**Band gap and maximum atomic spin moment of crystals of three elements**

The table gives calculated values of the band gap and maximum atomic spin moment for 11 crystals of three elements. The calculations were done in VASP with TASK. Before these calculations, the crystal structures were relaxed with r2SCAN, which is another method. Unlike the other columns, the mean atomic mass was not calculated in the runs but simply worked out from the formula.

```
crystal	band gap (eV)	max. spin moment of an atom (μB)	mean atomic mass (u)
AlFeCo2 (Heusler)	0.00	3.1	50.17
SrCoF6 (R-3m)	1.04	3.5	32.57
VSnO4 (P-42_1m)	0.60	1.1	38.94
Fe2PtSi (F-43m)	0.00	3.2	83.71
Fe2PtSn (F-43m)	0.00	3.2	106.37
CoNi2Pt12 (I4/m)	0.00	2.3	167.82
Fe2PtPb (F-43m)	0.00	3.3	128.49
CuSnO3 (R-3)	0.00	0.7	46.05
GaFe2Pt (F-43m)	0.00	3.1	94.12
TiMn2Ga5 (I4/mmm)	0.00	3.6	63.29
HfVF6 (Fm-3m)	2.71	2.8	42.93
```

Knowing the mean atomic mass of a crystal here does not say much about its maximum atomic spin moment. TiMn2Ga5 has the largest maximum atomic spin moment in the table (3.6 μB), while the smallest maximum atomic spin moment belongs to CuSnO3 (0.7 μB).